# Calculated electron affinity and energy above the bulk of sheets that contain iodine

The table lists 8 sheets that contain iodine. For each, it gives the electron affinity and energy above the bulk. The values were calculated with LDA in CP2K.

| crystal | form | electron affinity (eV) | energy above the bulk (J/m²) |
|---|---|---|---|
| YBiI6 | single layer | 3.64 | 0.134 |
| BiI3 | 2 layers | 4.18 | 0.145 |
| Bi2PICl2 | 2 layers | 4.27 | 0.259 |
| SbI3 | 2 layers | 4.20 | 0.152 |
| LaIO | single layer | 3.05 | 0.163 |
| TiPbI3Cl3 | single layer | 5.22 | 0.145 |
| MnI2 | 2 layers | 4.55 | 0.136 |
| CdI2 | 2 layers | 4.13 | 0.122 |

Knowing the electron affinity did not help to predict the energy above the bulk here. The two were not clearly related. The electron affinity was almost equal for Bi2PICl2 (4.27 eV) and SbI3 (4.20 eV). The energy above the bulk was not: 0.259 J/m² and 0.152 J/m². The electron affinity ranged from 3.05 eV for LaIO to 5.22 eV for TiPbI3Cl3.